# Maximum gap near the Fermi level, substitution energy, change in volume per atom and distance to the site's neighbours for a set of selenium-doped crystals that contain oxygen

Below are calculated maximum gap near the Fermi level, substitution energy, change in volume per atom and distance to the site's neighbours for 15 selenium-doped crystals that contain oxygen. The calculations used HSE06 and ran in the unnamed plane-wave code.

| crystal | crystal structure | defect | max. gap near the Fermi level (eV) | substitution energy (eV) | change in volume (%) | mean distance to neighbours (Å) |
|---|---|---|---|---|---|---|
| MgWO4 | P2/c | Se-doped, cell of 24 atoms | 2.96 | 5.18 | 12.9 | 2.29 |
| Ca2SiO4 | I4/mmm | Se-doped, cell of 35 atoms | 5.24 | 7.66 | 8.7 | 2.32 |
| Zn2BiSbO6 | R-3 | Se-doped, cell of 30 atoms | 3.67 | 2.33 | 8.4 | 2.61 |
| LiNbO2 | P6_3/mmc | Se-doped, cell of 32 atoms | 2.11 | 5.04 | 8.2 | 2.43 |
| MgMoO4 | C2/m | Se-doped, cell of 48 atoms | 4.19 | 5.01 | 5.5 | 2.29 |
| BaBiO3 | R-3 | Se-doped, cell of 30 atoms | 1.07 | 2.63 | 5.4 | 2.73 |
| Na3InP2O8 | C2/m | Se-doped, cell of 42 atoms | 4.51 | 4.04 | 4.8 | 2.18 |
| ScVO4 | I4_1/amd | Se-doped, cell of 36 atoms | 2.89 | 4.87 | 4.7 | 2.18 |
| SrBi2O6 | P-31m | Se-doped, cell of 27 atoms | 1.61 | 2.23 | 4.7 | 2.61 |
| GeO2 | Pbcn | Se-doped, cell of 24 atoms | 3.29 | 5.29 | 3.6 | 1.99 |
| Ca2Ta2O7 | Fd-3m | Se-doped, cell of 44 atoms | 3.03 | 5.97 | 3.5 | 2.43 |
| ZnO | rock salt | Se-doped, cell of 54 atoms | 2.08 | 4.24 | 3.4 | 2.37 |
| Y2Si2O7 | P2_1/m | Se-doped, cell of 44 atoms | 5.89 | 4.82 | 3.0 | 2.17 |
| Ta2O5 | Cmmm | Se-doped, cell of 42 atoms | 2.48 | 4.82 | 0.3 | 2.57 |
| SiO2 | P4_12_12 | Se-doped, cell of 24 atoms | 5.39 | 8.56 | -0.4 | 1.81 |

The maximum gap near the Fermi level ranges from 1.07 eV for Se-doped BaBiO3 up to 5.89 eV for Se-doped Y2Si2O7. There is a clear trend. A larger distance to the site's neighbours tends to come with a smaller maximum gap near the Fermi level. A few crystals may break it. Not every crystal fits. Se-doped Zn2BiSbO6 has a larger distance to the site's neighbours than Se-doped ZnO, 2.61 Å against 2.37 Å. Yet its maximum gap near the Fermi level is larger, 3.67 eV against 2.08 eV. Se-doped Ca2SiO4 breaks the pattern too when set beside Se-doped GeO2. It has the larger distance to the site's neighbours of the two, 2.32 Å against 1.99 Å. Its maximum gap near the Fermi level of 5.24 eV is still larger than the 3.29 eV found for Se-doped GeO2. By distance to the site's neighbours, Se-doped ScVO4 and Se-doped Y2Si2O7 are almost twins, at 2.18 Å and 2.17 Å. By maximum gap near the Fermi level they are not. It is 2.89 eV for Se-doped ScVO4 and 5.89 eV for Se-doped Y2Si2O7. Split the table in two. The 3 crystals that contain silicon average 5.51 eV in maximum gap near the Fermi level, the rest 2.82 eV.

These are neutral defects. The energies count atoms as coming from, or going to, the pure elements.